This table collects calculated formation energy, minimum direct gap and density for 14 crystals that contain fluorine, obtained with PBEsol in the unnamed code.

| crystal | formation energy (eV/atom) | minimum direct gap (eV) | density (g/cm³) |
|---|---|---|---|
| Cs2PtBr3F3 (Fmm2) | -1.65 | 1.61 | 4.92 |
| ZnSnF6 (R-3) | -2.43 | 3.75 | 4.51 |
| Rb4NbGaF12 (P-3m1) | -2.96 | 3.41 | 3.83 |
| Rb4VGaF12 (P-3m1) | -2.83 | 1.24 | 3.72 |
| Lu2Cl3F3 (P-6m2) | -2.71 | 4.36 | 6.66 |
| BaZnF4 (Cmc2_1) | -3.11 | 4.69 | 5.23 |
| Ca2CdSe2F2 (P-4m2) | -2.40 | 1.98 | 4.73 |
| BaAlBO3F2 (P-62c) | -3.22 | 6.44 | 4.54 |
| Rb4TaGaF12 (P-3m1) | -3.00 | 4.28 | 4.28 |
| KSrCO3F (P-6m2) | -2.48 | 4.19 | 3.08 |
| ZrIn2F6 (C2/m) | -2.80 | 3.09 | 4.20 |
| Ca2SF2 (P-3m1) | -3.23 | 3.60 | 2.95 |
| Sr2CaF6 (Immm) | -3.95 | 7.03 | 4.05 |
| FeF2 (P4_2/mnm) | -1.82 | 0.23 | 4.39 |

As a tendency, the minimum direct gap decreases as the formation energy increases, so crystals with a higher formation energy mostly show a smaller minimum direct gap. The tendency does not hold for ZnSnF6 and Rb4VGaF12. Although the formation energy of ZnSnF6 is higher (-2.43 eV/atom against -2.83 eV/atom), its minimum direct gap is larger (3.75 eV against 1.24 eV). The minimum direct gap of Sr2CaF6, 7.03 eV, is the largest value in the table, and that of FeF2, 0.23 eV, is the smallest. Each step down the group in the series Rb4VGaF12 1.24 eV, Rb4NbGaF12 3.41 eV, Rb4TaGaF12 4.28 eV leads to a higher minimum direct gap.